This table holds calculated bulk modulus, maximum zone-centre phonon frequency without LO shift and elastic constant C33 for 20 crystals that contain titanium. The calculations used MACE-MPA-0 and were run in MACE.

```
crystal     structure  bulk modulus (GPa)  max. phonon at Γ, no LO shift (cm⁻¹)  C33 (GPa)
TiCdSeO2       P4/mmm               96.56                                 403.6      95.20
TiCdB2O6          R-3              127.96                                1153.6     138.63
TiAlCo           I4mm              135.22                                 295.2     153.59
Ti2NiMo        P4/mmm              137.56                                 277.1     202.04
Ti4CdP4S       I4/mmm               64.46                                 337.7     220.61
MgTiB2O6          R-3              148.44                                1170.6     221.42
TiTaPb2O6      P4/mmm              158.02                                 541.0     228.66
HfTi3Al2C2       P3m1              134.46                                 530.3     229.53
TiAl3Pt2        P-3m1              129.12                                 294.6     251.55
TiTaGe          P-62m              195.36                                 313.5     274.37
TiTaNbCo9        P4mm              216.31                                 272.0     289.16
La2TiGaO6      P4/mmm              194.69                                 626.7     292.39
ZrTiMoN3         I4mm              249.75                                 545.4     324.77
HfTiMoN3         I4mm              273.14                                 592.1     367.52
YTi2TaO8        I-4m2              187.46                                 875.7     378.62
Zr2TiSiO8       I-4m2              194.26                                 900.5     424.07
TiNbCN           P4mm              286.91                                 643.4     483.29
TiNbN2           P321              281.25                                 627.5     525.42
HfTiN2          P-6m2              261.39                                 597.3     559.19
Ti2VC3         I4/mmm              296.85                                 640.2     609.08
```

In most cases, the crystal with the higher bulk modulus also has the higher elastic constant C33. Compare TiTaNbCo9 with YTi2TaO8. The bulk modulus is 216.31 GPa for TiTaNbCo9 and 187.46 GPa for YTi2TaO8. The elastic constant C33 is 289.16 GPa for TiTaNbCo9 and 378.62 GPa for YTi2TaO8, so TiTaNbCo9 has the lower elastic constant C33 despite its higher bulk modulus. The 5 crystals that contain nitrogen have a mean bulk modulus of 270.49 GPa. The others have a mean of 161.12 GPa.